This page collects calculated ionisation energy, electron affinity and minimum direct gap for 11 films that contain tungsten. The calculations were carried out in the unnamed plane-wave code at the r2SCAN level.

```
crystal          crystal structure    film  ionisation energy (eV)  electron affinity (eV)  minimum direct gap (eV)
WMoSi2C4(11-20)               P3m1   7.7 Å                     4.8                   4.668                      0.2
RuWO4(001)                 P-42_1m  11.3 Å                     5.7                   5.351                      0.4
WSiO4(100)                    Cmmm   6.4 Å                     5.0                   4.739                      0.5
AlWO4(110)                    C2/m   4.8 Å                     5.1                   3.839                      1.3
WO3(11-20)                  P6/mmm  12.4 Å                     7.3                   6.282                      1.5
In2WO6(001)               P4_2/mnm  14.5 Å                     5.0                   3.114                      1.9
SrW2O6(010)                   C2/m   8.8 Å                     6.1                   4.185                      2.0
TiWO5(100)                  Pmn2_1   5.7 Å                     7.2                   5.255                      2.6
WPbO4(001)                  I4_1/a  11.9 Å                     7.4                   3.858                      3.6
MgWO4(010)                    P2/c  17.3 Å                     7.3                   3.357                      3.9
CaWO4(101)                  I4_1/a   4.7 Å                     7.6                   1.997                      5.6
```

The ionisation energy of CaWO4(101), 7.6 eV, is the highest value in the table. At the other end, 4.8 eV is obtained for WMoSi2C4(11-20). Crystals with a larger minimum direct gap tend to have a higher ionisation energy as well. An exception is found for In2WO6(001) and RuWO4(001): the minimum direct gap of In2WO6(001) is larger (1.9 eV against 0.4 eV), yet its ionisation energy is lower (5.0 eV against 5.7 eV).